**Point defects in crystals that contain selenium: calculated change in volume per atom and distance to the site's neighbours**

The table below lists the change in volume per atom and distance to the site's neighbours of 17 point defects in crystals that contain selenium, as calculated with SevenNet-0 in SevenNet.

```
crystal	crystal structure	defect	change in volume (%)	mean distance to neighbours (Å)
Cr2Se3	R-3	12.5% Co	-3.45	2.479
Al4SeC2S	I-4	Cl-doped, cell of 64 atoms	-0.38	2.557
MgZn4Se4S	R3m	Te-doped, cell of 30 atoms	1.47	2.686
SrAgSeF	P4/nmm	25% As	0.32	2.696
LaSeBr	Pnma	12.5% S	-0.69	3.367
Zn5SeS4	R3m	Ga-doped, cell of 30 atoms	0.48	2.396
Cu2ZnSnSe4	I-42m	Al-doped, cell of 32 atoms	1.70	2.448
Pb3SeS2	P-1	As-doped, cell of 36 atoms	0.52	3.027
ZnHgTeSe	Pmm2	Br-doped, cell of 32 atoms	0.21	2.965
Zn2SeS	P3m1	8.33% P	0.11	2.333
Mg2HgSeS2	P3m1	Br-doped, cell of 24 atoms	1.27	2.889
Pb3TeSe2	P-3m1	Sb-doped, −1.5% biaxial strain in the (0001) plane, cell of 24 atoms	-0.30	3.174
NiAsSe	P2_13	Si-doped, cell of 24 atoms	-0.77	2.385
Zn5Se2S3	R3m	20% Ga	2.75	2.481
Ca2TeSe	R-3m	Cl-doped, cell of 28 atoms	0.14	3.147
Cd3TeSeS	P3m1	25% I	3.97	3.039
Zn3TeSeS	P3m1	Bi-doped, cell of 36 atoms	2.98	2.686
```

Of the crystals in the table, Cd3TeSeS with 25% I has the largest change in volume per atom, at 3.97 %, and Cr2Se3 with 12.5% Co the smallest change in volume per atom, at -3.45 %. Sorting the table by change in volume per atom does not bring the distance to the site's neighbours into any recognisable order.